This table holds calculated values of the ionisation energy, mean nearest-neighbour distance and minimum direct gap for 10 films that contain strontium, obtained with PBEsol in the unnamed plane-wave code.

| crystal | crystal structure | film | ionisation energy (eV) | mean nearest-neighbour distance (Å) | minimum direct gap (eV) |
|---|---|---|---|---|---|
| Sr3SiO(100) | Pnma | 10.6 Å | 1.88 | 2.6101 | 0.15 |
| Sr2Ca2BiSbO(100) | I4mm | 4.8 Å | 3.05 | 2.6795 | 0.59 |
| SrCu2SiS4(100) | I-42m | 6.1 Å | 4.96 | 2.2859 | 1.53 |
| Sr2Au2AsP(11-20) | P-6m2 | 4.4 Å | 3.66 | 2.6245 | 0.82 |
| RbSrCO3F(11-20) | P-6m2 | 5.3 Å | 5.21 | 1.8400 | 3.64 |
| SrTaNO2(010) | Pmc2_1 | 17.2 Å | 5.56 | 2.0431 | 1.58 |
| SrAlGaSe4(101) | P4/nbm | 4.8 Å | 5.56 | 2.4834 | 2.49 |
| SrBiIO2(100) | Cmcm | 11.7 Å | 6.01 | 2.4415 | 1.59 |
| SrSnS3(010) | Pnma | 3.9 Å | 6.53 | 2.4872 | 2.57 |
| BaSrCu2O3(100) | – | 13 Å, Sr at the surface | 3.81 | 1.9589 | 1.78 |

Crystals with a larger minimum direct gap tend to have a higher ionisation energy as well, though the relation is not strict. Compared with SrBiIO2(100), RbSrCO3F(11-20) has a larger minimum direct gap, 3.64 eV against 1.59 eV, but an ionisation energy that is lower, 5.21 eV against 6.01 eV. The ionisation energy ranges from 1.88 eV for Sr3SiO(100) to 6.53 eV for SrSnS3(010).